## Band gaps computed for a set of crystals that contain oxygen

The table lists the band gaps of 11 crystals that contain oxygen, calculated with AM05 in SIESTA. All structures used here had been relaxed beforehand with LDA. The column for mean atomic mass was derived from the chemical formula, not calculated.

```
crystal    structure  mean atomic mass (u)  band gap (eV)
Li2CrO3         C2/m                 18.98          0.000
Mg2TiMnO6     P4/mmm                 24.74          0.000
Sr2MnCoO6     P4/mmm                 38.51          0.000
Ca2TiMnO6     P4/mmm                 27.90          0.000
Sr2TiMnO6     P4/mmm                 37.40          0.000
Li2MnO3         C2/m                 19.47          1.687
ZrHfPb2O6     P4/mmm                 78.01          2.407
Be5CdO6           Cm                 21.12          2.423
TiO2            Pbcn                 26.62          2.684
Si3SnO8         Cmmm                 27.58          3.515
Si3GeO8         C2/m                 23.74          3.964
```

ZrHfPb2O6 and Be5CdO6 had nearly the same band gap (2.407 eV and 2.423 eV), but their mean atomic mass differed clearly (78.01 u against 21.12 u). The mean atomic mass showed no clear dependence on band gap across the table. The mean band gap was 0.337 eV for the 5 crystals that contain manganese, and 2.499 eV for the rest.